Computed minimum optical phonon frequency, density and mean nearest-neighbour distance of crystals that contain tin

The table lists 9 crystals that contain tin together with their minimum optical phonon frequency, density and mean nearest-neighbour distance, calculated with PBE in GPAW.

| crystal | structure | min. optical phonon at Γ (cm⁻¹) | density (g/cm³) | mean nearest-neighbour distance (Å) |
|---|---|---|---|---|
| RbSnIBr2 | P4/mmm | -32.8 | 3.78 | 3.210 |
| Sn3TeSe2 | Immm | -56.6 | 6.05 | 3.038 |
| CsSnF3 | cubic perovskite | -184.9 | 4.65 | 2.595 |
| SiSn | Pmm2 | 39.3 | 4.39 | 2.582 |
| Si2Ge3Sn3 | P3m1 | 29.6 | 4.79 | 2.560 |
| SiGe2Sn | Pmm2 | 67.6 | 4.69 | 2.523 |
| SnC | P6_3mc | 75.6 | 6.64 | 2.197 |
| ZnSnO3 | C2/m | 82.9 | 6.08 | 1.984 |
| SnC3O8 | C2/m | -849.5 | 3.43 | 1.564 |

The highest minimum optical phonon frequency in the table belongs to ZnSnO3, with 82.9 cm⁻¹, and the lowest to SnC3O8, with -849.5 cm⁻¹. A higher density goes, as a rule, with a higher minimum optical phonon frequency. Of Sn3TeSe2 and SiSn, it is Sn3TeSe2 that has the higher density (6.05 g/cm³, against 4.39 g/cm³ for SiSn). Its minimum optical phonon frequency, however, is lower: -56.6 cm⁻¹ against 39.3 cm⁻¹. Imaginary phonon frequencies are listed as negative values in the table. Where such a value occurs, the structure is unstable in this form.